The following table gives 11 crystals that contain sulfur together with their band gap and density, as obtained from PBEsol calculations run in VASP.

| crystal | structure | band gap (eV) | density (g/cm³) |
|---|---|---|---|
| Ga2CdSe2S2 | C2 | 1.66 | 4.75 |
| ZnCu2SiSeS3 | Cm | 1.03 | 4.48 |
| BeCd2HgS4 | Pmm2 | 0.89 | 5.36 |
| Pt4Se3S5 | Cm | 0.82 | 7.54 |
| Ge4TeSeS2 | Cm | 0.20 | 5.32 |
| Zn2CdHg3S6 | P3m1 | 0.20 | 6.18 |
| Ni2SeS | R3m | 0.00 | 6.66 |
| Mg5ZnHg4Te6S4 | Pm | 0.00 | 5.35 |
| FeCu3Se2S2 | Cmm2 | 0.00 | 5.09 |
| Ti3NiS6 | R-3 | 0.00 | 4.10 |
| Rh3Pb2S2 | R-3m | 0.00 | 10.10 |

We looked for a connection between density and band gap in these data but found none that is clear. The density ranges from 4.10 g/cm³ for Ti3NiS6 up to 10.10 g/cm³ for Rh3Pb2S2.